For 12 crystals that contain fluorine, the table gives the band gaps as calculated with r2SCAN in VASP 6.6.1. The formula fixes the mean atomic mass, so no calculation enters it.

| crystal | band gap (eV) | mean atomic mass (u) |
|---|---|---|
| Ca3MgF8 (Cmmm) | 7.4 | 24.71 |
| CaF2 (Pnma) | 8.7 | 26.02 |
| K8MgZn7F24 (Pm-3m) | 5.9 | 31.27 |
| KSbF6 (P4_2/mcm) | 6.1 | 34.36 |
| KZnF3 (P4/mmm) | 4.5 | 32.29 |
| Na3OF (Pm-3m) | 2.4 | 20.79 |
| CsCaF3 (cubic perovskite) | 8.0 | 46.00 |
| Na2BrF (R-3m) | 3.8 | 36.22 |
| YF3 (Pnma) | 8.7 | 36.48 |
| TaF3 (ReO3 type) | 0.0 | 59.49 |
| MnF2 (fluorite) | 3.7 | 30.98 |
| Sc3F (Cu3Au type) | 0.0 | 38.47 |

The mean band gap comes to 8.0 eV for the 3 crystals that contain calcium, against 3.9 eV for the rest. The mean atomic mass does not follow the band gap in any clear way across these crystals.